**Volume per atom and density of states near the Fermi level of crystals of space group P4/mmm**

The table below holds calculated values of volume per atom and density of states near the Fermi level for 10 crystals of space group P4/mmm. All of them come from rSCAN runs in GPAW.

```
crystal    volume per atom (Å³)  DOS within 0.2 eV of the Fermi level (states/eV per atom)
PbBi                       31.8                                                        0.5
TiIn                       18.8                                                        0.7
NaTi2SbC                   16.4                                                        0.8
LuGa5Co                    16.3                                                        0.3
TiAl                       16.0                                                        0.8
ZrGa5Co                    15.8                                                        0.3
NbRh                       15.6                                                        0.8
Ti2ZnPd                    15.4                                                        1.0
TiGa                       15.4                                                        0.6
Ba2TaRuO6                  13.4                                                        0.2
```

The volume per atom ranges from 13.4 Å³ for Ba2TaRuO6 to 31.8 Å³ for PbBi. The table reveals no clear link between the density of states near the Fermi level and the volume per atom. TiAl 16.0 Å³, TiGa 15.4 Å³, TiIn 18.8 Å³: one element moves down its group, yet the volume per atom follows no single direction.